## Calculated density and mean nearest-neighbour distance of crystals that contain niobium

This section reports calculated density and mean nearest-neighbour distance for 6 crystals that contain niobium. All values were obtained with WC as implemented in Quantum ESPRESSO.

| crystal | density (g/cm³) | mean nearest-neighbour distance (Å) |
|---|---|---|
| NbRh (P4/mmm) | 10.54 | 2.78 |
| ZrNbN2 (P4/mmm) | 7.86 | 2.24 |
| Nb4CN3 (P4/mmm) | 8.26 | 2.19 |
| KNbO3 (R3m) | 4.65 | 2.07 |
| ScNbO4 (P-4m2) | 5.37 | 2.01 |
| NbCoO4 (Cmmm) | 5.91 | 1.91 |

As a rule, the crystals whose density is higher are also those whose mean nearest-neighbour distance is larger. The tendency is not without exceptions. One departure from the trend concerns NbCoO4 and KNbO3. With a density of 5.91 g/cm³, NbCoO4 lies above KNbO3 at 4.65 g/cm³, but its mean nearest-neighbour distance, 1.91 Å, is smaller than that of KNbO3, 2.07 Å. The density ranges from 4.65 g/cm³ for KNbO3 to 10.54 g/cm³ for NbRh. The mean density is 5.31 g/cm³ for the 3 crystals that contain oxygen and 8.89 g/cm³ for all other crystals in the table.